In this section we compare 16 films that contain cobalt. With PBEsol in Quantum ESPRESSO, we calculate their surface energy and work function, which the table lists.

| crystal | crystal structure | film | surface energy (J/m²) | work function (eV) |
|---|---|---|---|---|
| HfCoSi(110) | half-Heusler | 4.0 Å | 2.01 | 3.57 |
| CaCo2P2(100) | I4/mmm | 3.8 Å | 1.62 | 4.06 |
| Al3Co(11-20) | R-3m | 4.2 Å | 1.59 | 4.24 |
| MnCoAs(100) | Pmm2 | 8.8 Å | 1.57 | 4.31 |
| CoNiSi2(110) | Pmc2_1 | 8.2 Å | 2.04 | 4.54 |
| CoCu(11-20) | R-3m | 8.6 Å | 2.36 | 4.58 |
| Al2CoCu(100) | Pmn2_1 | 4.1 Å | 1.62 | 4.63 |
| CoIrGe2(001) | P2_1 | 9.6 Å | 1.38 | 4.69 |
| Fe2Co2NiPt(010) | Amm2 | 7.3 Å | 2.71 | 4.84 |
| Al3CoNi2(100) | Cmmm | 6.1 Å | 1.88 | 4.89 |
| CoNiSe4(110) | P2/m | 5.8 Å | 0.46 | 4.91 |
| CoNiSi4(100) | Pmmn | 5.6 Å | 1.86 | 4.98 |
| CoNiB2(010) | Amm2 | 8.6 Å | 3.14 | 5.06 |
| Co2MoB4(001) | Immm | 18.5 Å | 2.66 | 5.14 |
| NbCoO4(001) | C2/m | 12.2 Å | 1.13 | 5.43 |
| CoB(010) | Pnma | 7.6 Å | 3.48 | 5.47 |

We find no clear connection between the surface energy and the work function of these crystals. With a surface energy of 2.01 J/m² for HfCoSi(110) and 2.04 J/m² for CoNiSi2(110), the two crystals are almost equal in this respect, yet the work function is 3.57 eV for HfCoSi(110) and 4.54 eV for CoNiSi2(110). The surface energy ranges from 0.46 J/m² for CoNiSe4(110) up to 3.48 J/m² for CoB(010). Taking the 3 crystals that contain boron as one group, we obtain a mean surface energy of 3.09 J/m². The other crystals give 1.71 J/m².